Screening single layers by mean nearest-neighbour distance and energy above the bulk

The mean nearest-neighbour distance and energy above the bulk shown below for 16 single layers were calculated with vdW-DF-C09, with every run done in SIESTA 5.4.2.

```json
[
  {"crystal": "BiSbTe3", "mean nearest-neighbour distance (Å)": 3.059, "energy above the bulk (J/m²)": 0.46},
  {"crystal": "Sb2Te2Se", "mean nearest-neighbour distance (Å)": 2.977, "energy above the bulk (J/m²)": 0.47},
  {"crystal": "NiSb2Te4", "mean nearest-neighbour distance (Å)": 2.858, "energy above the bulk (J/m²)": 0.56},
  {"crystal": "InSbSe3", "mean nearest-neighbour distance (Å)": 2.777, "energy above the bulk (J/m²)": 0.44},
  {"crystal": "YCl", "mean nearest-neighbour distance (Å)": 2.749, "energy above the bulk (J/m²)": 0.37},
  {"crystal": "Ag4I2BrCl", "mean nearest-neighbour distance (Å)": 2.742, "energy above the bulk (J/m²)": 0.37},
  {"crystal": "YBi2SbS6", "mean nearest-neighbour distance (Å)": 2.698, "energy above the bulk (J/m²)": 0.44},
  {"crystal": "SnSeS", "mean nearest-neighbour distance (Å)": 2.659, "energy above the bulk (J/m²)": 0.41},
  {"crystal": "Sn3Se2S4", "mean nearest-neighbour distance (Å)": 2.632, "energy above the bulk (J/m²)": 0.36},
  {"crystal": "ZrSeS", "mean nearest-neighbour distance (Å)": 2.600, "energy above the bulk (J/m²)": 0.45},
  {"crystal": "Al2Ge2S5", "mean nearest-neighbour distance (Å)": 2.522, "energy above the bulk (J/m²)": 0.43},
  {"crystal": "TaS2", "mean nearest-neighbour distance (Å)": 2.471, "energy above the bulk (J/m²)": 0.54},
  {"crystal": "NbMoS4", "mean nearest-neighbour distance (Å)": 2.427, "energy above the bulk (J/m²)": 0.57},
  {"crystal": "GaS", "mean nearest-neighbour distance (Å)": 2.359, "energy above the bulk (J/m²)": 0.39},
  {"crystal": "VBrClO", "mean nearest-neighbour distance (Å)": 2.122, "energy above the bulk (J/m²)": 0.41},
  {"crystal": "MoO3", "mean nearest-neighbour distance (Å)": 1.778, "energy above the bulk (J/m²)": 0.47}
]
```

The mean nearest-neighbour distance and the energy above the bulk appear to vary independently here.